## Maximum shift of a host atom, density of states near the Fermi level and outward shift of the neighbours of tin vacancies

Calculations with PBEsol in VASP gave maximum shift of a host atom, density of states near the Fermi level and outward shift of the neighbours for 11 tin vacancies. The results are listed below.

\begin{tabular}{lrrrrr}
\hline
crystal & crystal structure & defect & max. shift of a host atom (Å) & DOS within 0.4 eV of the Fermi level (states/eV per atom) & mean outward shift of neighbours (Å) \\
\hline
Ni3Sn & Cu3Au type & Sn vacancy, cell of 31 atoms & 0.07 & 1.113 & -0.07 \\
Nb2SnC & P6\_3/mmc & Sn vacancy, cell of 31 atoms & 0.07 & 0.510 & -0.01 \\
Al3Ni4Sn & Im-3m & Sn vacancy, cell of 31 atoms & 0.08 & 0.462 & -0.06 \\
SnAs & rock salt & Sn vacancy, cell of 31 atoms & 0.05 & 0.405 & 0.05 \\
PtSn & NiAs type & Sn vacancy, cell of 31 atoms & 0.08 & 0.384 & 0.05 \\
Ge2Sn5C3 & P3m1 & Sn vacancy (site 1 of 5), cell of 29 atoms & 0.46 & 0.260 & 0.38 \\
SiSn & R3m & Sn vacancy (site 2 of 5), cell of 29 atoms & 2.51 & 0.241 & -0.80 \\
Si2Sn3 & R-3m & Sn vacancy (site 3 of 3), cell of 29 atoms & 0.64 & 0.231 & -0.57 \\
Si3Ge5Sn2 & R3m & Sn vacancy (site 1 of 2), cell of 29 atoms & 2.13 & 0.217 & -0.68 \\
Si7Sn & P3m1 & Sn vacancy, cell of 31 atoms & 0.73 & 0.212 & -0.58 \\
Si6GeSn3 & R3m & Sn vacancy (site 3 of 3), cell of 29 atoms & 2.34 & 0.197 & -0.74 \\
\hline
\end{tabular}

The maximum shift of a host atom is largest for the Sn vacancy in SiSn (2.51 Å) and smallest for the Sn vacancy in SnAs (0.05 Å). Crystals with a larger maximum shift of a host atom mostly have a lower density of states near the Fermi level. Compare the Sn vacancy in SiSn and the Sn vacancy in Si7Sn. For the Sn vacancy in SiSn, the maximum shift of a host atom is 2.51 Å, for the Sn vacancy in Si7Sn it is 0.73 Å. So the maximum shift of a host atom of the Sn vacancy in SiSn is larger. But the density of states near the Fermi level of the Sn vacancy in SiSn, 0.241 states/eV per atom, is higher than that of the Sn vacancy in Si7Sn, 0.212 states/eV per atom. Split the table by whether the crystals contain silicon. The 5 that do have a mean maximum shift of a host atom of 1.67 Å. The others have a mean of 0.14 Å.